Using VASP with AM05, we calculated the formation energy and density of states near the Fermi level of 18 crystals of space group P4/mmm. Here are the numbers. We list the mean atomic mass for reference. It is taken from the formula rather than computed.

```
crystal     formation energy (eV/atom)  DOS within 0.2 eV of the Fermi level (states/eV per atom)  mean atomic mass (u)
Mn2Ni5Pt                       -0.1310                                                        1.1                 74.80
Mn2Pd5Pt                       -0.2039                                                        1.0                104.63
Y3Zn2Au                        -0.5159                                                        0.8                 99.07
Fe2Ni5Pt                       -0.1081                                                        0.8                 75.03
MnFe2PdPt2                     -0.1462                                                        0.7                110.53
Y3Zn2Pd                        -0.5174                                                        0.7                 83.98
Ti5Ir3                         -0.7290                                                        0.7                102.00
Al5PtW2                        -0.1412                                                        0.5                 87.21
TiNbPC                         -0.5872                                                        0.5                 45.94
TaVC2                          -0.5202                                                        0.5                 63.98
Ga2NiPt                        -0.4713                                                        0.5                 98.30
InPbTe2                        -0.2972                                                        0.4                144.31
In2Au                          -0.1277                                                        0.3                142.20
In2Ag                          -0.0230                                                        0.3                112.50
RbSr3AsSe2                     -1.2497                                                        0.2                 83.03
CuPbH4                          0.4854                                                        0.2                 45.80
Cd2SeS                         -0.4411                                                        0.2                 83.96
CdPbH4                          0.4925                                                        0.1                 53.94
```

Comparing the density of states near the Fermi level with the formation energy across the table shows no clear pattern. On average, the formation energy is 0.2269 eV/atom for the 3 crystals that contain lead and -0.3942 eV/atom for all others. Looking at the formation energy, CdPbH4 comes out on top with 0.4925 eV/atom, and RbSr3AsSe2 comes last with -1.2497 eV/atom.